The band gaps of 9 crystals of space group I-4m2 that contain selenium, calculated at the LDA level with CP2K, are listed in the table. The crystal structures had been relaxed beforehand with r2SCAN. Mean atomic masses were obtained from the formulae rather than from the calculations.

| crystal | mean atomic mass (u) | band gap (eV) |
|---|---|---|
| Mg5Se2S3 | 37.6 | 2.52 |
| Zn5Se2S3 | 58.1 | 1.42 |
| Zn2CdSeS2 | 64.4 | 1.04 |
| ZnCd2Se2S | 80.0 | 0.56 |
| Cd5Se2S3 | 81.6 | 0.49 |
| GeSb2Se4 | 90.3 | 0.00 |
| AgSbTeSe | 109.1 | 0.00 |
| Hg5Se2S3 | 125.7 | 0.00 |
| Hg5TeSe4 | 144.6 | 0.00 |

In most cases, the mean atomic mass is lower where the band gap is larger. The series Zn5Se2S3 1.42 eV, Cd5Se2S3 0.49 eV, Hg5Se2S3 0.00 eV shows the band gap falling at each step as one element is replaced by the next heavier member of its group. For the 6 crystals that contain sulfur, the band gap averages 1.00 eV, against 0.00 eV for all other entries.

Calculations of this kind do not indicate whether all of the listed crystals can be prepared, and some have been proposed only in theory.